**Layer spacing and electron affinity of sheets that contain selenium**

For 11 sheets that contain selenium, the layer spacing and electron affinity were calculated with r2SCAN+D3(BJ), using GPAW, and the results are collected in the following table.

| crystal | form | layer spacing (Å) | electron affinity (eV) |
|---|---|---|---|
| HfSeS | turned 180°, Se over Hf | 6.15 | 4.97 |
| GeSe2 | parallel, Se over a deeper Se | 6.21 | 5.80 |
| HfSe2 | 2 layers | 6.24 | 4.98 |
| SnSe2 | parallel, Se over Sn | 6.36 | 5.42 |
| Mo2Se3S | 2 layers | 6.39 | 3.95 |
| MoSe2 | 3 layers | 6.46 | 4.07 |
| HfTeSe | 3 layers | 6.53 | 4.81 |
| HgPSe3 | 2 layers | 6.79 | 4.43 |
| GaSe | 4 layers | 8.04 | 3.75 |
| Al2SeS | parallel, Se over Al | 8.09 | 3.94 |
| Bi2TeSe2 | 2 layers | 9.96 | 4.73 |

As the electron affinity increases, the layer spacing mostly decreases. Compare Bi2TeSe2 with Mo2Se3S. The electron affinity is larger for Bi2TeSe2 (4.73 eV, against 3.95 eV), while the layer spacing of Bi2TeSe2 is larger (9.96 Å, against 6.39 Å).

Of the crystals listed, Bi2TeSe2 has the largest layer spacing, 9.96 Å, and HfSeS the smallest, 6.15 Å. The electron affinity of Mo2Se3S, 3.95 eV, lies close to that of Al2SeS, 3.94 eV. The layer spacing, however, is 6.39 Å for Mo2Se3S and 8.09 Å for Al2SeS.